### Computed minimum direct gaps of crystals that contain titanium

The minimum direct gaps in the following table are calculated values. They were obtained with LDA in SIESTA 5.4.2 for 17 crystals that contain titanium. For the structure relaxation, PBEsol was used, which is not the method behind the values shown here. Unlike the other columns, the mean atomic mass comes straight from the formula and not from the calculations.

| crystal | structure | minimum direct gap (eV) | mean atomic mass (u) |
|---|---|---|---|
| HfTiSe4 | I4_1/amd | 0.80 | 90 |
| TiSnPb2O6 | P4mm | 2.06 | 68 |
| ZrTi2Pb3O9 | Pmm2 | 2.27 | 64 |
| Hf3TiO8 | Amm2 | 2.82 | 59 |
| ZrHf2TiO8 | Cmmm | 2.52 | 52 |
| Ba4Ti3O10 | Cmce | 2.03 | 50 |
| Sr2ZrTiO6 | P4mm | 2.26 | 41 |
| Ba2CaTi3O9 | Cmmm | 1.90 | 40 |
| TiSnO4 | R-3m | 1.45 | 38 |
| ZrTiO4 | C2/m | 2.93 | 34 |
| ZrTiO4 | P2/c | 2.74 | 34 |
| SrCaTi2O6 | P4/mmm | 2.10 | 32 |
| TiGeO4 | Cmmm | 1.06 | 31 |
| TiO2 | rutile | 1.76 | 27 |
| TiSiO4 | P2 | 3.67 | 23 |
| TiSi4C5 | P3m1 | 1.49 | 22 |
| Li4TiO4 | Cmcm | 4.64 | 16 |

The largest minimum direct gap in the table belongs to Li4TiO4 and the smallest minimum direct gap to HfTiSe4. In this table, the mean atomic mass and the minimum direct gap show no clear relation.